### Density and maximum atomic spin moment of crystals that contain calcium

We calculated density and maximum atomic spin moment for 10 crystals that contain calcium with PBE. VASP was used for all runs. The results are listed below.

| crystal | structure | density (g/cm³) | max. spin moment of an atom (μB) |
|---|---|---|---|
| Ca2CuS3 | P-6 | 2.40 | 0.33 |
| CaMnO2 | C2/m | 4.23 | 4.42 |
| CaMnTe2 | C2/m | 5.10 | 4.26 |
| CaNi2O4 | Cmcm | 5.17 | 0.71 |
| BaCaMn2O6 | Fm-3m | 5.48 | 2.68 |
| SrCaRu2O6 | P4/mmm | 5.75 | 1.39 |
| BaCaMn2O6 | P-6m2 | 4.84 | 2.72 |
| CaMn5Ir2 | Amm2 | 9.12 | 3.56 |
| CaCr2S4 | spinel | 3.08 | 2.96 |
| CaMnN2 | P6_3/mmc | 4.68 | 2.84 |

- CaMnO2 has the largest maximum atomic spin moment in the table, at 4.42 μB. Ca2CuS3 has the smallest, at 0.33 μB.
- Knowing the density of a crystal here says little about its maximum atomic spin moment.
- The mean maximum atomic spin moment is 3.41 μB for crystals that contain manganese, of which there are 6. For the rest it is 1.35 μB.